Films with (0001) faces: work function and density of states near the Fermi level

The table below lists the work function and density of states near the Fermi level of 17 films with (0001) faces. I calculate all values with PBEsol in SIESTA. The geometries are those relaxed with PBE, a separate step with another method.

| crystal | crystal structure | film | work function (eV) | DOS within 0.2 eV of the Fermi level (states/eV per atom) |
|---|---|---|---|---|
| In3Ni2(0001) | P-3m1 | 21.5 Å | 4.1 | 0.36 |
| Al(0001) | P6_3/mmc | 11.7 Å | 4.0 | 0.44 |
| Ga3Ni2(0001) | P-3m1 | 4.9 Å | 4.6 | 0.56 |
| Ge2Pb3(0001) | – | 15 Å, Ge at the surface | 4.4 | 0.56 |
| VSi2(0001) | P6_422 | 10.6 Å | 4.1 | 0.64 |
| Sn2Pb3(0001) | – | 15 Å, Sn at the surface | 3.9 | 0.65 |
| Cd2Pb3(0001) | – | 15 Å, Cd at the surface | 3.9 | 0.65 |
| Pb(0001) | – | 15 Å, Pb at the surface | 3.6 | 0.69 |
| Fe2O3(0001) | R-3c | 8.9 Å | 3.8 | 0.83 |
| Co(0001) | hcp | 18.1 Å | 4.9 | 0.88 |
| Fe2Ni2Ru(0001) | – | 8 Å, Ru at the surface | 3.7 | 1.11 |
| Fe2Ni2W(0001) | – | 8 Å, W at the surface | 3.1 | 1.16 |
| Fe3Re(0001) | P6_3/mmc | 8.1 Å | 5.0 | 1.18 |
| FeCo2(0001) | CdI2 type | 18.5 Å | 4.8 | 1.20 |
| Rh3W(0001) | P6_3/mmc | 4.4 Å | 5.1 | 1.38 |
| Fe3Ni2(0001) | – | 8 Å, Fe at the surface | 3.4 | 1.39 |
| Ti(0001) | hcp | 4.6 Å | 3.8 | 2.03 |

The density of states near the Fermi level ranges from 0.36 states/eV per atom for In3Ni2(0001) up to 2.03 states/eV per atom for Ti(0001). The density of states near the Fermi level tells you little about the work function here. The two show no clear link in this table.